This table covers 8 crystals that contain tungsten. For each crystal it gives the mean nearest-neighbour distance and shear modulus. The values come from calculations with PET-OMat-S, run in UPET 0.3.1. Not every crystal here has necessarily been made. The calculations cannot tell us which ones can be. Some exist only on paper.

| crystal | structure | mean nearest-neighbour distance (Å) | shear modulus (GPa) |
|---|---|---|---|
| TiAl12WMo2 | P-1 | 2.68 | 86.10 |
| TiAl2Co2W | Pm | 2.48 | 110.02 |
| Sr2PdWO6 | Fm-3m | 2.15 | 51.09 |
| Nb2RuWO8 | Cmm2 | 2.02 | 87.53 |
| W3MoO12 | Cmmm | 1.92 | 125.73 |
| Nb2NiWMo4 | P4/mmm | 2.74 | 75.42 |
| Cu2PtWO6 | R-3 | 1.97 | 70.14 |
| HfVWC3 | P-3m1 | 2.18 | 177.80 |

No clear link between the shear modulus and the mean nearest-neighbour distance appears in this table. The shear modulus ranges from 51.09 GPa for Sr2PdWO6 to 177.80 GPa for HfVWC3. Compare TiAl12WMo2 with Nb2RuWO8. Their shear modulus is close, at 86.10 GPa and 87.53 GPa. Their mean nearest-neighbour distance is clearly different, at 2.68 Å and 2.02 Å.